The table lists the band gaps of 6 crystals of space group Pna2_1, calculated with HSE06@PBE in GPAW 26.7.0. All crystal structures had first been relaxed with PBEsol, and the calculations start from these. The mean atomic mass is not a result of the calculations. It follows directly from the chemical formula.

| crystal | mean atomic mass (u) | band gap (eV) |
|---|---|---|
| MgSiP2 | 29 | 2.5 |
| MgSiSb2 | 74 | 1.2 |
| MgSiAs2 | 51 | 2.0 |
| MgSiN2 | 20 | 5.5 |
| MgGeP2 | 40 | 2.1 |
| ZnCl2 | 45 | 5.6 |

Crystals with a higher mean atomic mass tend to have a smaller band gap, though not without exception. Compare ZnCl2 with MgSiP2: the mean atomic mass is higher for ZnCl2 (45 u) than for MgSiP2 (29 u), while the band gap of ZnCl2 (5.6 eV) is larger than that of MgSiP2 (2.5 eV). This is an exception to the tendency.